Table of volumes per atom for crystals that contain sulfur

The table below lists the volumes per atom of 9 crystals that contain sulfur, which I calculated with PBE+D3(BJ)-ATM in the unnamed plane-wave code. I derived the mean atomic mass from the chemical formula, not from the calculations.

```
crystal,volume per atom (Å³),mean atomic mass (u)
GaTlSeS (P3m1),25.8,96
LuBiS2O (P4/nmm),20.8,93
LaBiS2O (P4/nmm),22.6,86
In2SeS (P-3m1),28.1,85
YBiS2O (P4/nmm),21.2,76
ZrPtS4 (P2/m),20.0,69
ScBiS2O (P4/nmm),19.9,67
VS (NiAs type),12.8,42
LiScS2 (R-3m),17.1,29
```

In general, the volume per atom is larger where the mean atomic mass is higher, though not in every case. The tendency does not hold for LuBiS2O and In2SeS. The mean atomic mass of LuBiS2O is higher (93 u, against 85 u for In2SeS). Its volume per atom is smaller (20.8 Å³, against 28.1 Å³).